Point defects in crystals that contain selenium: distance to the site's neighbours and change in volume per atom

Calculations with PBE+D3(BJ) in VASP provided the distance to the site's neighbours and change in volume per atom of the 15 point defects in crystals that contain selenium in the table.

\begin{tabular}{lrrrr}
\hline
crystal & crystal structure & defect & mean distance to neighbours (Å) & change in volume (\%) \\
\hline
NbW2MoSe8 & P3m1 & I-doped, cell of 36 atoms & 2.781 & 0.72 \\
W3Se2S4 & P3m1 & Br-doped, cell of 36 atoms & 2.642 & 0.67 \\
PtSe2 & CdI2 type & Cl-doped, −1.5\% biaxial strain in the (0001) plane, cell of 27 atoms & 2.583 & 0.66 \\
Mo2TeSe3 & P3m1 & 12.5\% Ta & 2.569 & 0.45 \\
TaWMo2Se8 & P3m1 & Sb-doped, cell of 36 atoms & 2.916 & 0.22 \\
MoSe2 & P6\_3/mmc & 25\% Nb, +3\% biaxial strain in the (0001) plane & 2.587 & -0.08 \\
BiSbTe2Se & R3m & 14.3\% Sn, +2.4\% biaxial strain in the (0001) plane & 3.033 & -0.09 \\
WTeSe & P3m1 & 8.33\% Bi & 2.876 & -0.11 \\
WMoSe4 & P-6m2 & Sb-doped, +2.4\% biaxial strain in the (0001) plane, cell of 24 atoms & 2.672 & -0.17 \\
MoTeSe & P-6m2 & Cl-doped, cell of 24 atoms & 2.503 & -0.24 \\
Sb2TeSe2 & R3m & 14.3\% Bi, +2\% biaxial strain in the (0001) plane & 3.030 & -0.28 \\
W4Te5Se3 & Pm & 10\% Sb & 2.773 & -0.58 \\
MoSeS & P-3m1 & N-doped, cell of 24 atoms & 1.996 & -1.13 \\
HfSeS & Pm & 25\% As & 2.718 & -1.52 \\
PtSnSe3S & Pm & 12.5\% Al & 2.548 & -1.60 \\
\hline
\end{tabular}

I-doped NbW2MoSe8 has the largest change in volume per atom of all entries, 0.72 %, while PtSnSe3S with 12.5% Al has the smallest change in volume per atom, −1.60 %. The data give no indication of a systematic dependence of the distance to the site's neighbours on the change in volume per atom. The mean change in volume per atom is −0.90 % over the 4 entries that contain sulfur and 0.05 % over all other entries.